For 8 crystals that contain caesium, the Young's modulus, density and mean nearest-neighbour distance were calculated with PET-OMAD-S in UPET. The results are listed in the table below.

```
crystal	structure	Young's modulus (GPa)	density (g/cm³)	mean nearest-neighbour distance (Å)
CsRbTiI3Br3	C2	13.13	4.50	2.86
Cs2InAgBr3Cl3	Cmmm	27.24	4.49	2.79
CsSnI2Cl	P4/mmm	22.12	4.34	3.15
Cs2HgGeCl6	Amm2	28.24	4.27	2.76
CsInS2	I-42d	24.17	4.13	2.71
Cs5Br4Cl	I4/m	14.75	3.74	3.52
Cs2BrCl	P-3m1	14.95	3.63	3.51
CsLi3F4	Pm-3m	49.97	2.92	2.54
```

The Young's modulus ranges from 13.13 GPa for CsRbTiI3Br3 to 49.97 GPa for CsLi3F4. Sorted by Young's modulus, the crystals fall roughly into the reverse order by mean nearest-neighbour distance. A higher Young's modulus usually comes with a smaller mean nearest-neighbour distance. Compare Cs2BrCl (Young's modulus 14.95 GPa, mean nearest-neighbour distance 3.51 Å) with CsRbTiI3Br3 (Young's modulus 13.13 GPa, mean nearest-neighbour distance 2.86 Å). The Young's modulus is higher for Cs2BrCl, but the mean nearest-neighbour distance is larger, contrary to the tendency. Among the 4 crystals that contain bromine, the Young's modulus averages 17.52 GPa, and among the others it averages 31.12 GPa.